In this exercise we look at 7 indium-doped crystals. For each one, the distance to the site's neighbours and change in volume per atom were calculated with HSEsol, using the unnamed code.

| crystal | crystal structure | defect | mean distance to neighbours (Å) | change in volume (%) |
|---|---|---|---|---|
| CoPtO2 | R-3m | In-doped, cell of 28 atoms | 2.0698 | 4.225 |
| BiFeO3 | R3c | In-doped, cell of 40 atoms | 2.1298 | 2.279 |
| Al3Rh2Ru | P4/mmm | In-doped, cell of 24 atoms | 2.6279 | 2.171 |
| Sc4C3 | I-43d | In-doped, cell of 28 atoms | 2.2633 | 0.512 |
| ZrO2 | P2_1/c | In-doped, cell of 48 atoms | 2.2161 | 0.638 |
| Ag3Au | I4/mmm | In-doped, cell of 32 atoms | 2.9067 | 0.741 |
| MgGeN2 | Pna2_1 | In-doped, cell of 32 atoms | 2.0910 | 2.815 |

Reading down the distance to the site's neighbours column, In-doped Ag3Au has the largest value at 2.9067 Å, and In-doped CoPtO2 has the smallest at 2.0698 Å. As a rule, a larger distance to the site's neighbours tends to come with a smaller change in volume per atom in this table, though not in every case. Compare In-doped Al3Rh2Ru and In-doped ZrO2. In-doped Al3Rh2Ru has the larger distance to the site's neighbours, 2.6279 Å against 2.2161 Å. But its change in volume per atom, 2.171 %, is larger than the 0.638 % of In-doped ZrO2. Here is one more exception to the tendency. Compare In-doped Ag3Au (distance to the site's neighbours: 2.9067 Å, change in volume per atom: 0.741 %) with In-doped Sc4C3 (distance to the site's neighbours: 2.2633 Å, change in volume per atom: 0.512 %). Of the two, In-doped Ag3Au has the larger distance to the site's neighbours, but its change in volume per atom is larger. The 3 crystals that contain oxygen have a mean distance to the site's neighbours of 2.1386 Å. For the others, the mean is 2.4722 Å.